### Computed mean nearest-neighbour distance, formation energy and density for a set of crystals that contain boron

The table below lists the mean nearest-neighbour distance, formation energy and density of 11 crystals that contain boron, calculated with MACE-MPA-0 in MACE. It should be added that the mean atomic mass follows from the formula alone and is not an outcome of the calculations.

```
crystal     structure  mean atomic mass (u)  mean nearest-neighbour distance (Å)  formation energy (eV/atom)  density (g/cm³)
Li4B2O5          C2/c                 11.76                                 1.60                     -2.3963            2.092
Al7BN8             Cm                 19.48                                 1.80                     -1.3190            3.237
Sc2Al3B3N8         Pm                 19.71                                 1.72                     -1.0978            3.428
ScAl2BN4         P3m1                 20.72                                 1.80                     -1.0888            3.300
Sc3AlB2N6          Cm                 22.29                                 1.70                     -1.2406            3.092
Sc2BN3           P3m1                 23.79                                 1.83                     -0.9554            3.370
LaB3O6             C2                 26.73                                 1.48                     -2.9081            3.612
CrB              Cmcm                 31.40                                 1.96                     -0.5527            6.321
Sc2In2BN5         R3m                 40.04                                 2.19                     -0.3038            5.989
BaGaBO4          Pnma                 40.27                                 1.70                     -2.5548            5.104
GaBSb2           P3m1                 81.01                                 2.40                      0.2575            5.678
```

Among the crystals in the table, GaBSb2 has the highest formation energy, at 0.2575 eV/atom, and LaB3O6 has the lowest formation energy, at -2.9081 eV/atom. A positive relation between mean nearest-neighbour distance and formation energy is apparent. Crystals whose mean nearest-neighbour distance is larger generally have a higher formation energy, though not in every case.

An exception is Al7BN8. Its mean nearest-neighbour distance (1.80 Å) is larger than that of Sc2Al3B3N8 (1.72 Å), yet its formation energy, -1.3190 eV/atom, is lower than the -1.0978 eV/atom of Sc2Al3B3N8. Averaged over the 3 crystals that contain oxygen, the formation energy is -2.6197 eV/atom. The remaining crystals average -0.7876 eV/atom.